Computed maximum zone-centre phonon frequency without LO shift and density of states near the Fermi level of crystals of space group Pmmm

The table below lists the maximum zone-centre phonon frequency without LO shift and density of states near the Fermi level of 13 crystals of space group Pmmm. All values were calculated with PBE in VASP.

```
crystal	max. phonon at Γ, no LO shift (cm⁻¹)	DOS within 0.2 eV of the Fermi level (states/eV per atom)
MnCo3	247	1.6
TaAlB4	958	0.2
Fe2CoAg	238	0.7
Co2NiPt	238	1.1
Ta2AlCu	341	0.5
VAlB4	950	0.3
Fe2CoAu	257	0.7
TiVC2	661	0.6
Ti2CdPb	216	0.9
ScVH2	1437	0.6
AgIrRu2	199	1.2
Fe2CoCu	271	0.9
Ta2SiGe	345	0.4
```

Crystals with a higher maximum zone-centre phonon frequency without LO shift tend to have a lower density of states near the Fermi level. MnCo3 and Ti2CdPb form an exception. The maximum zone-centre phonon frequency without LO shift of MnCo3 (247 cm⁻¹) is higher than that of Ti2CdPb (216 cm⁻¹). Even so, the density of states near the Fermi level of MnCo3 (1.6 states/eV per atom) is higher than that of Ti2CdPb (0.9 states/eV per atom). A further exception appears when ScVH2 is compared with Ta2SiGe. Here ScVH2 shows the higher maximum zone-centre phonon frequency without LO shift (1437 cm⁻¹ against 345 cm⁻¹). Yet its density of states near the Fermi level of 0.6 states/eV per atom is higher than the 0.4 states/eV per atom found for Ta2SiGe. The series Fe2CoCu 271 cm⁻¹, Fe2CoAg 238 cm⁻¹, Fe2CoAu 257 cm⁻¹ replaces one element by its heavier homologues. The maximum zone-centre phonon frequency without LO shift shows no steady trend along it.